### Density, mean nearest-neighbour distance, formation energy and maximum atomic spin moment: calculated values for crystals of three elements

The 12 crystals of three elements in this table are compared by density, mean nearest-neighbour distance, formation energy and maximum atomic spin moment. The calculations used PBEsol and were run in VASP.

| crystal | structure | density (g/cm³) | mean nearest-neighbour distance (Å) | formation energy (eV/atom) | max. spin moment of an atom (μB) |
|---|---|---|---|---|---|
| LiTlFe2 | P6_3/mmc | 9.00 | 2.5436 | 0.434 | 2.4 |
| CoRhRu | I4mm | 11.78 | 2.5359 | 0.096 | 0.7 |
| CrFeTe2 | Pmmn | 7.87 | 2.6631 | 0.084 | 2.9 |
| AlFeRe2 | Pmmm | 14.16 | 2.5093 | 0.044 | 0.9 |
| MnNi6Pd5 | P4/mmm | 10.45 | 2.5591 | 0.036 | 3.3 |
| Co3NiH4 | Pm-3m | 8.15 | 1.8274 | −0.064 | 1.0 |
| MnCo2B | Pnma | 8.17 | 2.0503 | −0.270 | 2.6 |
| FeNiP4 | P2/m | 5.12 | 2.2093 | −0.557 | 0.6 |
| CaTi2S4 | Imma | 3.03 | 2.3878 | −1.434 | 0.9 |
| InCuF4 | Cmmm | 5.15 | 2.1245 | −1.915 | 0.2 |
| MgCoF4 | Cmmm | 3.94 | 1.9920 | −2.595 | 2.7 |
| TiAlO3 | R-3 | 4.30 | 1.8889 | −3.018 | 0.8 |

The mean nearest-neighbour distance is largest for CrFeTe2 (2.6631 Å) and smallest for Co3NiH4 (1.8274 Å). With some exceptions, the crystals with higher formation energies are also those with larger mean nearest-neighbour distances. Co3NiH4 and InCuF4 run against this tendency. Although the formation energy of Co3NiH4 is higher, −0.064 eV/atom as against −1.915 eV/atom, its mean nearest-neighbour distance (1.8274 Å) is smaller than that of InCuF4 (2.1245 Å).